Values of band gap, formation energy and lattice parameter a for 16 crystals of space group I4mm that contain oxygen follow. They were calculated with PBE in CP2K.

| crystal | band gap (eV) | formation energy (eV/atom) | a (Å) |
|---|---|---|---|
| MgTi2PbO6 | 2.17 | -2.52 | 5.381 |
| CaTi2PbO6 | 2.05 | -2.72 | 5.406 |
| HfTiPb2O6 | 2.22 | -2.45 | 5.707 |
| SrTi2PbO6 | 1.97 | -2.73 | 5.556 |
| Li2TaNbO6 | 2.08 | -2.60 | 5.544 |
| CaZrCuO4 | 0.00 | -2.36 | 3.796 |
| ScBiTeO2 | 0.53 | -1.78 | 3.879 |
| BaSrTi2O6 | 1.79 | -3.12 | 5.620 |
| NbMoO5 | 0.00 | -2.11 | 5.269 |
| Sr3HfVO7 | 0.00 | -3.01 | 4.024 |
| LaInPdO4 | 0.00 | -1.64 | 4.006 |
| VWO5 | 0.00 | -2.13 | 5.111 |
| BaNb2Al2Pb3O12 | 0.99 | -2.31 | 5.682 |
| AlBiTeO2 | 0.00 | -1.29 | 3.794 |
| Sr3HfMoO7 | 0.00 | -2.86 | 4.043 |
| CaHfCuO4 | 0.00 | -2.41 | 3.772 |

- The lattice parameter a ranges from 3.772 Å for CaHfCuO4 to 5.707 Å for HfTiPb2O6.
- On the whole, the band gap is larger where the lattice parameter a is larger.
- The trend does not hold for BaNb2Al2Pb3O12 and MgTi2PbO6. BaNb2Al2Pb3O12 has the larger lattice parameter a, 5.682 Å against 5.381 Å, but its band gap is smaller, 0.99 eV against 2.17 eV.
- For HfTiPb2O6 the lattice parameter a is 5.707 Å and the band gap 2.22 eV, for BaNb2Al2Pb3O12 they are 5.682 Å and 0.99 eV. Similar lattice parameter a, clearly different band gap.